Density, longitudinal speed of sound and elastic constant C12 of crystals of three elements

Here we give calculated density, longitudinal speed of sound and elastic constant C12 for 9 crystals of three elements. All values come from PBE runs in GPAW 26.7.0.

| crystal | structure | density (g/cm³) | longitudinal speed of sound (km/s) | C12 (GPa) |
|---|---|---|---|---|
| RbKH2 | R-3m | 2.10 | 3.495 | 6.6 |
| NaBeAs | P6_3/mmc | 3.09 | 5.335 | 34.4 |
| CsSrF3 | cubic perovskite | 4.09 | 3.972 | 16.7 |
| ZnCd2Te3 | I-4m2 | 5.54 | 3.279 | 19.5 |
| PbAs2O6 | P-31m | 6.30 | 5.403 | 101.3 |
| NbVC2 | P4/mmm | 6.78 | 9.164 | 210.9 |
| CdPb2S3 | P-3m1 | 6.97 | 3.511 | 47.3 |
| Ti3TaC4 | Pm-3m | 7.38 | 8.501 | 132.4 |
| BaTaO3 | cubic perovskite | 8.66 | 5.921 | 94.7 |

Broadly, a higher longitudinal speed of sound goes with a higher elastic constant C12 in this set. Despite a longitudinal speed of sound of 3.495 km/s, higher than the 3.279 km/s of ZnCd2Te3, RbKH2 has an elastic constant C12 of 6.6 GPa, which is lower than the 19.5 GPa of ZnCd2Te3. Of all entries, NbVC2 has the highest elastic constant C12, at 210.9 GPa, and RbKH2 the lowest, at 6.6 GPa.